Below are 13 point defects in crystals that contain arsenic. For each, the maximum shift of a host atom and outward shift of the neighbours were calculated. The calculations used LDA in CP2K.

```
crystal,crystal structure,defect,max. shift of a host atom (Å),mean outward shift of neighbours (Å)
Al3BAs2P2,P3m1,"Al-on-As antisite (next to 1 Al and 3 B), cell of 32 atoms",0.1,0.07
CdSnAs2,P-4m2,"As-on-Sn antisite, cell of 32 atoms",0.1,-0.11
Al2SbAs,P-4m2,"Sb-on-As antisite, cell of 32 atoms",0.1,0.14
Al8Sb3As2P3,P3m1,"As-on-Sb antisite (site 1 of 3), cell of 48 atoms",0.1,-0.14
Ga5InAs4P2,Pm,"As-on-Ga antisite (site 5 of 5), cell of 24 atoms",0.2,0.10
Al2Ga2Sb3As,Pm,"Ga-on-Sb antisite (site 1 of 3), cell of 32 atoms",0.2,-0.14
Al2GaAsP2,P3m1,"Ga vacancy, cell of 23 atoms",0.2,-0.23
In4SbAsP2,R3m,"Sb-on-In antisite (next to 1 P and 3 Sb), cell of 32 atoms",0.3,0.11
AlGaIn2As4,R3m,"In vacancy (site 1 of 2), cell of 31 atoms",0.4,-0.35
GaAlAs2,Cm,"As vacancy (site 1 of 4), cell of 35 atoms",0.4,-0.27
Al3SbAs2,Imm2,"Sb vacancy, cell of 29 atoms",0.7,-0.28
Ga2InAsP2,Cm,"As vacancy, cell of 35 atoms",0.7,-0.19
Ga2SbAs,P-4m2,"Sb vacancy, cell of 31 atoms",0.8,-0.37
```

The outward shift of the neighbours is largest for the Sb-on-As antisite in Al2SbAs and smallest for the Sb vacancy in Ga2SbAs. The values are 0.14 Å and -0.37 Å. Crystals with a larger outward shift of the neighbours mostly have a smaller maximum shift of a host atom. The Sb-on-In antisite in In4SbAsP2 is an exception. Its outward shift of the neighbours is larger than that of the As-on-Sb antisite in Al8Sb3As2P3, 0.11 Å against -0.14 Å. Yet its maximum shift of a host atom is larger, 0.3 Å against 0.1 Å.